### Computed substitution energy, maximum atomic spin moment and maximum gap near the Fermi level of point defects in crystals that contain sodium

For 11 point defects in crystals that contain sodium, PBE calculations in VASP yield the substitution energy, maximum atomic spin moment and maximum gap near the Fermi level shown in the table.

```
crystal	crystal structure	defect	substitution energy (eV)	max. spin moment of an atom (μB)	max. gap near the Fermi level (eV)
Ba2NaCu2AgO4	P-1	Pd-doped, cell of 30 atoms	0.97	0.534	1.44
NaS2	I-42d	P-doped, cell of 24 atoms	1.63	0.256	0.83
NaS	P6_3/mmc	P-doped, cell of 32 atoms	1.67	0.250	0.62
Na2ZnGeO4	C2/m	Cu-doped, cell of 32 atoms	1.89	0.578	0.66
Na2Te	Pnma	As-doped, cell of 24 atoms	2.35	0.289	1.13
NaLi7O4	P-43m	Cd-doped, cell of 48 atoms	3.15	0.172	2.93
Na2HCl	C2/m	Se-doped, +0.5% biaxial strain in the (10-10) plane, cell of 36 atoms	3.32	0.472	3.27
NaCrO2	C2/m	Cd-doped, cell of 32 atoms	3.49	2.872	0.77
NaF	rock salt	Hg-doped, cell of 32 atoms	4.56	0.402	3.23
NaTi2BiO6	C2/m	N-doped, cell of 30 atoms	5.03	0.247	2.08
Na2TaNbO6	R3	N-doped, cell of 30 atoms	5.13	0.462	1.59
```

Across the table, the maximum atomic spin moment and the maximum gap near the Fermi level vary without a clear connection. At 2.872 μB, the maximum atomic spin moment of Cd-doped NaCrO2 is the largest in the set. Cd-doped NaLi7O4 has the smallest, 0.172 μB. The maximum atomic spin moment hardly separates P-doped NaS (0.250 μB) from N-doped NaTi2BiO6 (0.247 μB), while the maximum gap near the Fermi level does: 0.62 eV against 2.08 eV.